Data set on crystals of space group P6_3mc: volume per atom and band gap

For 6 crystals of space group P6_3mc, the volume per atom and band gap were computed with r2SCAN using the unnamed plane-wave code, and the results are collected in the following table. Unlike the other columns, the mean atomic mass is obtained directly from the composition.

| crystal | volume per atom (Å³) | band gap (eV) | mean atomic mass (u) |
|---|---|---|---|
| YScCO | 15.40 | 1.61 | 40.47 |
| Zn2CdSe3 | 24.69 | 1.36 | 80.01 |
| La7Co3 | 27.24 | 0.00 | 114.92 |
| SrSnSe3 | 29.79 | 0.00 | 88.65 |
| La7Rh3 | 29.40 | 0.00 | 128.11 |
| La7Ir3 | 29.55 | 0.00 | 154.90 |

The band gaps roughly run against the volumes per atom, with the smaller band gaps found mostly among the crystals of larger volume per atom. The mean volume per atom is 28.73 Å³ among the 3 crystals that contain lanthanum and 23.29 Å³ among those that do not. The smallest volume per atom was calculated for YScCO, 15.40 Å³, whereas SrSnSe3 reaches the largest volume per atom in the set, 29.79 Å³.